# Crystals of space group P3m1 that contain tin: lattice parameter a and basal-plane Drude plasma energy

The workflow computed lattice parameter a and basal-plane Drude plasma energy for 14 crystals of space group P3m1 that contain tin. It used PBE as the method and VASP as the program. The results are collected in the following table.

| crystal | a (Å) | basal-plane Drude plasma energy (eV) |
|---|---|---|
| Ag2AuSn | 3.10 | 8.53 |
| CuAuSnBi | 4.45 | 7.67 |
| InCuAuSn | 4.29 | 7.63 |
| InNiAuSn | 4.20 | 7.42 |
| CuAgSnBi | 4.40 | 7.22 |
| CuAuSnSb | 4.34 | 7.15 |
| InAuPd3Sn | 4.62 | 6.82 |
| NiCuSn3 | 4.34 | 6.80 |
| NiAuSnBi | 4.29 | 6.41 |
| NiAuSnSb | 4.18 | 6.38 |
| AuPd3SnBi | 4.67 | 5.99 |
| CuAuPd3Sn | 4.48 | 5.98 |
| CoCuSnBi | 4.13 | 5.16 |
| HfTiSnN3 | 3.17 | 4.58 |

The basal-plane Drude plasma energy does not follow the lattice parameter a in any clear way here.

Some of the crystals listed exist only on paper. These calculations cannot show whether all of them can be made.